## A comparison of work function, mean nearest-neighbour distance and density of states near the Fermi level for sheets that contain molybdenum

In the following table I have gathered the work function, mean nearest-neighbour distance and density of states near the Fermi level of 13 sheets that contain molybdenum, which were obtained from PBE+D3(BJ) calculations carried out in VASP.

```
crystal,form,work function (eV),mean nearest-neighbour distance (Å),DOS within 0.2 eV of the Fermi level (states/eV per atom)
ZrMoS4,single layer,6.1,2.4503,0.6
Nb2WMoS8,single layer,5.9,2.4217,0.5
MoSnS4,single layer,5.9,2.4511,0.4
NbMoSe2S2,2 layers,5.7,2.4576,0.5
NbMoSe4,single layer,5.4,2.5546,0.7
TaMoSe4,single layer,5.4,2.5585,0.6
WMoTe2S2,single layer,4.8,2.5312,0.3
Mo3Se4,single layer,4.7,2.5355,0.6
MoTeSe,5 layers,4.7,2.5982,0.4
MoTe2,single layer,4.4,2.7305,0.3
ReMoS4,2 layers,4.4,2.3873,0.5
ReMoSe2S2,single layer,4.3,2.4307,0.5
ReMo2S6,2 layers,4.2,2.3859,0.5
```

At 6.1 eV, the work function of ZrMoS4 is the largest in the table, whereas ReMo2S6 has the smallest work function, with 4.2 eV. Knowing the work function of a crystal in this table does not give a clear indication of its density of states near the Fermi level. If the table is split into the 3 crystals that contain rhenium and the others, the mean work function is 4.3 eV for the first group and 5.3 eV for the second.